Calculated values of effective hole mass and mean nearest-neighbour distance for crystals of space group Cm

The table below lists the effective hole mass and mean nearest-neighbour distance of 12 crystals of space group Cm, as they were calculated with PBE in VASP. No calculation was needed for the mean atomic mass, which was obtained from the formula of each crystal.

```
crystal     mean atomic mass (u)  hole mass (mₑ)  mean nearest-neighbour distance (Å)
Al2Ga2SiO8                    27            3.70                                1.810
Y2Sc3Al3N8                    32            2.54                                2.079
YAl2Ga3N6                     36            1.20                                1.942
ScGa2N3                       38            0.83                                1.989
MgZn4SnO6                     42            2.36                                2.005
Al6Ga2As7P                    54            0.20                                2.457
Al6Sb3AsP2                    55            0.21                                2.479
MgCdSeS                       62            0.52                                2.525
CdSn5O6                       67            1.38                                2.216
ScGa2As3                      68            0.18                                2.518
Be3Cd5Te8                    101            0.25                                2.613
Cs4Sb3As3                    112            0.51                                3.082
```

Where the mean nearest-neighbour distance was larger, the effective hole mass was mostly smaller. This did not hold for Y2Sc3Al3N8 and YAl2Ga3N6. The mean nearest-neighbour distance of Y2Sc3Al3N8 was larger (2.079 Å against 1.942 Å), while its effective hole mass was larger (2.54 mₑ against 1.20 mₑ). Among the crystals of the table, Al2Ga2SiO8 had the largest effective hole mass, at 3.70 mₑ, and ScGa2As3 the smallest, at 0.18 mₑ. For the 3 crystals that contain oxygen, the mean effective hole mass was 2.48 mₑ. For the rest of the table it was 0.72 mₑ.